### Maximum zone-centre phonon frequency without LO shift, minimum optical phonon frequency, mean nearest-neighbour distance and formation energy across crystals of space group Pmmm

Take 8 crystals of space group Pmmm. Their maximum zone-centre phonon frequency without LO shift, minimum optical phonon frequency, mean nearest-neighbour distance and formation energy, as listed below, were obtained from LDA calculations in SIESTA.

| crystal | max. phonon at Γ, no LO shift (cm⁻¹) | min. optical phonon at Γ (cm⁻¹) | mean nearest-neighbour distance (Å) | formation energy (eV/atom) |
|---|---|---|---|---|
| CaCuSeO | 443.71 | -187 | 2.25 | -1.162 |
| CaCuSO | 459.12 | -163 | 2.21 | -1.442 |
| LiSbS2 | 468.50 | -83 | 2.43 | -0.608 |
| SrCaSbI | 176.38 | 42 | 3.13 | -1.495 |
| CaLiAlP2 | 488.22 | 61 | 2.52 | -0.291 |
| CuAuPd4Sn2 | 205.25 | 63 | 2.76 | -0.337 |
| Ta3W5 | 221.56 | 91 | 2.73 | -0.099 |
| AlCuAgPt | 276.05 | 95 | 2.62 | -0.390 |

CaLiAlP2 has the highest maximum zone-centre phonon frequency without LO shift here, 488.22 cm⁻¹. SrCaSbI has the lowest, 176.38 cm⁻¹. Put the maximum zone-centre phonon frequency without LO shift next to the mean nearest-neighbour distance. Where the maximum zone-centre phonon frequency without LO shift is higher, the mean nearest-neighbour distance is mostly smaller. Compare CaLiAlP2 with CaCuSeO. The maximum zone-centre phonon frequency without LO shift is 488.22 cm⁻¹ for CaLiAlP2 and 443.71 cm⁻¹ for CaCuSeO. The mean nearest-neighbour distance is 2.52 Å for CaLiAlP2 and 2.25 Å for CaCuSeO. So here the trend breaks, since the mean nearest-neighbour distance of CaLiAlP2 is larger. If you see a negative phonon frequency below, read it as imaginary. Imaginary frequencies mean the structure is not stable. It would not stay in this form.